Calculated maximum atomic spin moment, gap between filled and empty levels and defect formation energy for point defects in crystals that contain chlorine

The values below were calculated, not measured. They cover maximum atomic spin moment, gap between filled and empty levels and defect formation energy for 7 point defects in crystals that contain chlorine and were obtained with PBE in VASP 6.6.1.

\begin{tabular}{lrrrrr}
\hline
crystal & crystal structure & defect & max. spin moment of an atom (μB) & gap between filled and empty levels (eV) & defect formation energy (eV) \\
\hline
CdSnCl6 & – & Cl-on-Sn antisite, sheet, cell of 32 atoms & 0.244 & 0.15 & 7.78 \\
Cs3Sb2Cl9 & P321 & Sb vacancy, cell of 27 atoms & 0.375 & 0.10 & 4.56 \\
RbNiCl3 & P6\_3/mmc & Ni interstitial, cell of 31 atoms & 1.442 & 0.07 & 1.77 \\
Cs2CoNiCl6 & P-3m1 & Cl vacancy, cell of 29 atoms & 2.489 & 0.06 & 1.69 \\
KNaCl2 & R-3m & Na vacancy, cell of 27 atoms & 0.085 & 0.00 & 4.87 \\
CsRbZrCl6 & F-43m & Cs vacancy, cell of 35 atoms & 0.034 & 0.00 & 5.47 \\
CoCl2 & – & Cl vacancy, sheet, cell of 35 atoms & 2.491 & 0.00 & 1.72 \\
\hline
\end{tabular}

No clear relation between gap between filled and empty levels and defect formation energy was found in this table.

The energies listed are for neutral defects, where atoms were exchanged with the pure elements.